Formation energy and minimum direct gap for a set of crystals that contain zirconium

For 13 crystals that contain zirconium I calculated the formation energy and minimum direct gap with PBE, running the calculations in GPAW 26.7.0. The table lists the results. The mean atomic mass is not a result of the calculations. It follows directly from each formula. Not every crystal here is known to be makeable. The calculations do not settle this, and some of the structures exist only on paper.

```
crystal,structure,formation energy (eV/atom),minimum direct gap (eV),mean atomic mass (u)
ZrSi3O8,R3m,-2.779,4.535,25.29
NaZr2BiO6,Amm2,-2.580,3.815,51.04
BaZrHfSnO6,R3m,-2.878,3.318,62.17
ZrHfPb2O6,R3m,-2.497,3.075,78.01
ZrHfTi2O8,P2,-3.224,2.844,41.12
ZrTi2Pb3O9,P4mm,-2.345,2.813,63.50
ZrHfPb2O6,Fm-3m,-2.452,2.359,78.01
ZrSi2N4,Cc,-1.019,1.945,29.06
Zr2SnPbO6,Pmm2,-2.456,1.895,60.44
ZrSeO,half-Heusler,-1.461,1.314,62.06
ZrHfTi2S8,Pm,-1.339,0.629,51.83
ZrHf3Se8,Pmm2,-1.038,0.292,104.87
Zr2Pb2Se5S,Amm2,-0.914,0.263,102.38
```

In this table Zr2Pb2Se5S reaches the highest formation energy, −0.914 eV/atom, while ZrHfTi2O8 has the lowest formation energy, −3.224 eV/atom. As a rule, the formation energy is lower where the minimum direct gap is larger, though not in every case. NaZr2BiO6 has a larger minimum direct gap than ZrHfTi2O8 (3.815 eV against 2.844 eV), yet its formation energy is higher (−2.580 eV/atom against −3.224 eV/atom). The tendency likewise fails for ZrTi2Pb3O9 against Zr2SnPbO6. The minimum direct gap is larger for ZrTi2Pb3O9 (2.813 eV) than for Zr2SnPbO6 (1.895 eV), while the formation energy is higher for ZrTi2Pb3O9 (−2.345 eV/atom) than for Zr2SnPbO6 (−2.456 eV/atom). Of the crystals in the table, 9 contain oxygen. Their mean formation energy is −2.519 eV/atom, while the others average −1.077 eV/atom.